**Substitution energy and gap between filled and empty levels for a set of phosphorus-doped crystals that contain arsenic**

The substitution energy and gap between filled and empty levels given here for 6 phosphorus-doped crystals that contain arsenic came from PBEsol calculations run in GPAW.

\begin{tabular}{lrrrr}
\hline
crystal & crystal structure & defect & substitution energy (eV) & gap between filled and empty levels (eV) \\
\hline
SbAs3Te5Se & P1 & P-doped, cell of 30 atoms & 0.7 & 0.00 \\
As4Te3S3 & – & P-doped, sheet, cell of 20 atoms & 0.6 & 0.00 \\
Al2SbAs & P3m1 & P-doped, cell of 36 atoms & -0.1 & 0.28 \\
WAsBr & – & P-doped, sheet, cell of 36 atoms & -0.2 & 0.73 \\
Ag3AsS3 & R3c & P-doped, cell of 28 atoms & 0.0 & 0.84 \\
MgSiAs2 & I-42d & P-doped, cell of 32 atoms & -0.2 & 1.05 \\
\hline
\end{tabular}

In most pairs of crystals, the one with the larger gap between filled and empty levels had the lower substitution energy. Not every pair followed it. P-doped Ag3AsS3 had a larger gap between filled and empty levels than P-doped Al2SbAs (0.84 eV against 0.28 eV), but a substitution energy of 0.0 eV, which was higher than the −0.1 eV of P-doped Al2SbAs. Only neutral defects were considered, and each energy assumes that atoms were exchanged with the pure elements.